Listed here are the mean nearest-neighbour distance, surface energy and work function of 11 films that contain germanium. All values were obtained from PBEsol calculations run in the unnamed code.

```
crystal,crystal structure,film,mean nearest-neighbour distance (Å),surface energy (J/m²),work function (eV)
Ni3Ge(311),Cu3Au type,5.3 Å,2.374,2.357,4.7
Sc5GeTe4(100),I4/m,18.2 Å,2.737,0.842,3.3
ScAgGe(10-10),P-62m,15.7 Å,2.669,1.626,4.3
Zr2TaGe2(101),P4/mbm,9.9 Å,2.638,2.388,3.8
Ni4SiGe(010),Pmn2_1,15.0 Å,2.310,2.174,4.7
W2MoSiGe5(001),C2,6.7 Å,2.555,1.645,4.5
Si2GeSnC2(100),I-4m2,5.2 Å,2.015,1.480,5.0
Ge2SnPb2C(100),I-4m2,6.2 Å,2.400,0.296,4.1
Ru2SiGe(100),P2_1,4.8 Å,2.415,1.977,4.6
TiGe2(100),Fddd,8.7 Å,2.550,1.772,4.0
HfFe6Ge6(10-11),P6/mmm,3.8 Å,2.371,1.646,4.6
```

The smallest work function is obtained for Sc5GeTe4(100) (3.3 eV) and the largest work function for Si2GeSnC2(100) (5.0 eV). A larger mean nearest-neighbour distance mostly goes together with a smaller work function in this table.

Exceptions exist, such as ScAgGe(10-10) compared with TiGe2(100). The mean nearest-neighbour distance of ScAgGe(10-10) (2.669 Å) is larger than that of TiGe2(100) (2.550 Å), but its work function (4.3 eV) is larger than 4.0 eV. The mean work function is 4.7 eV for the 4 crystals that contain silicon and 4.1 eV for all others in the table.